The table below lists the calculated band gaps of 6 crystals that contain tantalum, obtained with LDA in SIESTA. Before these calculations, all structures were relaxed with a different method, HSE06. The mean atomic mass is not a calculated result: it follows directly from the formula.

| crystal | structure | mean atomic mass (u) | band gap (eV) |
|---|---|---|---|
| ScTaO4 | P2/c | 48 | 3.997 |
| TaGaO4 | P2/c | 52 | 3.359 |
| KTaO3 | cubic perovskite | 54 | 1.942 |
| ScHfTaO6 | P4_2nm | 56 | 3.272 |
| TaNO | P2_1/c | 70 | 1.817 |
| Ba2TaBiO6 | C2/m | 76 | 2.452 |

As a rule, though not without exceptions, a higher mean atomic mass goes with a smaller band gap in this table. Compare ScHfTaO6 with KTaO3. With 56 u against 54 u, ScHfTaO6 has the higher mean atomic mass, and still its band gap is larger: 3.272 eV against 1.942 eV. The band gap ranges from 1.817 eV for TaNO up to 3.997 eV for ScTaO4.